# Computed minimum direct gaps of crystals that contain hafnium

Below are the minimum direct gaps of 12 crystals that contain hafnium. These were computed, not measured. We used GLLB-SC as run in GPAW 26.7.0. The crystal structures had been relaxed with r2SCAN before these calculations. We did not calculate the mean atomic mass. We read it off the chemical formula.

\begin{tabular}{lrr}
\hline
crystal & minimum direct gap (eV) & mean atomic mass (u) \\
\hline
ZrHf3O8 (P-4m2) & 7.6 & 63 \\
HfTi3O8 (Immm) & 4.1 & 38 \\
Ba2ZrHfO6 (Fm-3m) & 6.4 & 64 \\
Ba2HfTiO6 (Pmm2) & 4.6 & 60 \\
HfTiO4 (P4/nbm) & 5.2 & 48 \\
RbHf2GaO6 (P4/mmm) & 4.4 & 61 \\
HfSnS3O (Cm) & 1.5 & 68 \\
HfPbO3 (cubic perovskite) & 4.7 & 87 \\
ZrHf3O8 (Amm2) & 7.8 & 63 \\
HfSi2GeO8 (P3m1) & 7.4 & 36 \\
HfO2 (P4\_2/nmc) & 7.9 & 70 \\
Sr2HfTiO6 (Amm2) & 5.2 & 50 \\
\hline
\end{tabular}

The minimum direct gap ranged from 1.5 eV for HfSnS3O to 7.9 eV for HfO2. Knowing the minimum direct gap did not help to predict the mean atomic mass here. The two were not clearly related.